## Crystals that contain hydrogen and their minimum direct gaps

The minimum direct gaps given below for 6 crystals that contain hydrogen were obtained from TASK calculations performed with GPAW. All calculations used structures that had been relaxed beforehand with r2SCAN+D3(BJ). The mean atomic mass requires no calculation, being determined by the composition of each crystal.

```json
[
  {"crystal": "H3C4S (P2_1/c)", "mean atomic mass (u)": 10.39, "minimum direct gap (eV)": 3.1},
  {"crystal": "H2C7S6 (P-1)", "mean atomic mass (u)": 18.56, "minimum direct gap (eV)": 1.5},
  {"crystal": "H4C8N (P-1)", "mean atomic mass (u)": 8.78, "minimum direct gap (eV)": 1.8},
  {"crystal": "ZnH6C2 (P2_1/c)", "mean atomic mass (u)": 10.61, "minimum direct gap (eV)": 6.2},
  {"crystal": "CdH2O2 (P-3m1)", "mean atomic mass (u)": 29.28, "minimum direct gap (eV)": 3.9},
  {"crystal": "CdH6C2 (P2_1/c)", "mean atomic mass (u)": 15.83, "minimum direct gap (eV)": 5.3}
]
```

We find no consistent trend linking the minimum direct gap to the mean atomic mass among the entries listed. ZnH6C2 shows the largest minimum direct gap of all entries, 6.2 eV. At the other end of the range lies H2C7S6, with 1.5 eV.